Calculated maximum atomic spin moments of crystals that contain manganese

Below are calculated values of the maximum atomic spin moments for 8 crystals that contain manganese. The method is PBE, and the program is FLEUR. The structures used here come from an earlier relaxation with LDA. The column with the mean atomic mass is not a computed result. It is derived from the formula.

```
crystal,max. spin moment of an atom (μB),mean atomic mass (u)
MnSi (P2_13),0.909,42
MnFe (CsCl type),1.584,55
MnZn (CsCl type),2.995,60
Mn2As (P4/nmm),2.352,62
MnSe (NiAs type),3.026,67
CaMn2BiSb (P3m1),3.456,96
MnGaPt (P6_3/mmc),3.216,107
MnPt (CsCl type),3.542,125
```

At the top of the range in maximum atomic spin moment stands MnPt, with 3.542 μB. At the bottom stands MnSi, with 0.909 μB. The maximum atomic spin moment and the mean atomic mass tend to rise together. Where the maximum atomic spin moment is larger, the mean atomic mass is mostly higher too. MnZn and Mn2As go against this tendency. The maximum atomic spin moment of MnZn is larger, 2.995 μB against 2.352 μB. Yet its mean atomic mass is lower, 60 u against 62 u.